Crystals that contain niobium: calculated basal-plane Drude plasma energy and density of states near the Fermi level

For 7 crystals that contain niobium, the basal-plane Drude plasma energy and density of states near the Fermi level given below were calculated with r2SCAN using the unnamed code. Only the mean atomic mass is taken from the formula. The other values are calculated.

| crystal | mean atomic mass (u) | basal-plane Drude plasma energy (eV) | DOS within 0.2 eV of the Fermi level (states/eV per atom) |
|---|---|---|---|
| NbAlC2 (P3m1) | 35.98 | 2.0 | 0.1 |
| NbSiC2 (R3m) | 36.25 | 3.8 | 0.4 |
| Ti2NbC3 (P-3m1) | 37.45 | 4.9 | 0.3 |
| TiNbRu2 (P4/mmm) | 85.73 | 5.1 | 0.7 |
| NbWC (P4/nmm) | 96.25 | 6.5 | 0.5 |
| Hf2NbCN2 (P-3m1) | 81.65 | 6.9 | 0.3 |
| Ta2NbC3 (P-3m1) | 81.81 | 7.7 | 0.3 |

The mean atomic mass and the basal-plane Drude plasma energy tend to rise together: a higher mean atomic mass usually means a higher basal-plane Drude plasma energy. TiNbRu2 and Hf2NbCN2 go against this tendency: TiNbRu2 has the higher mean atomic mass (85.73 u against 81.65 u), yet its basal-plane Drude plasma energy, 5.1 eV, is lower than that of Hf2NbCN2, 6.9 eV. Ta2NbC3 has the highest basal-plane Drude plasma energy in the table, 7.7 eV, and NbAlC2 the lowest, 2.0 eV.